**Maximum gap near the Fermi level and change in volume per atom of point defects in crystals that contain sulfur**

Here we look at 15 point defects in crystals that contain sulfur. Their maximum gap near the Fermi level and change in volume per atom were calculated with HSE06, using the unnamed code, and are given in the table.

```
crystal	crystal structure	defect	max. gap near the Fermi level (eV)	change in volume (%)
ZnGa2S4	P-42m	Cd-doped, cell of 28 atoms	3.04	2.16
AgGaS2	I-42d	10% In	2.14	1.32
Sc2S3	Fddd	Y-doped, cell of 40 atoms	2.01	1.24
ZnS	P6_3mc	16.7% Hg	1.99	4.59
AlGaCu2S4	I-42m	10% Zn	1.95	1.66
PtS	P4_2/mmc	Li-doped, cell of 32 atoms	1.61	0.20
ZnCd6Se3S4	R3m	P-doped, cell of 42 atoms	1.48	0.04
CuIrGeS4	Imma	Al-doped, cell of 28 atoms	1.39	-0.11
Ga2S3	P6_1	As-doped, cell of 30 atoms	1.31	0.70
Sr2ZnCu2S2O2	I4/mmm	25% Cl	1.25	5.31
NbTl3S4	I-43m	16.7% Hg	1.21	-3.26
HgS	zinc blende	Pb-doped, cell of 32 atoms	0.79	2.04
Mg3Pb4Se4S3	R3m	8.33% Sn	0.71	-0.25
PdS	P4_2/m	Sb-doped, cell of 32 atoms	0.48	2.25
In2S3	R-3c	Ge-doped, cell of 30 atoms	0.20	4.07
```

The change in volume per atom and the maximum gap near the Fermi level do not seem to be connected in any clear way here. The change in volume per atom ranges from −3.26 % for NbTl3S4 with 16.7% Hg up to 5.31 % for Sr2ZnCu2S2O2 with 25% Cl.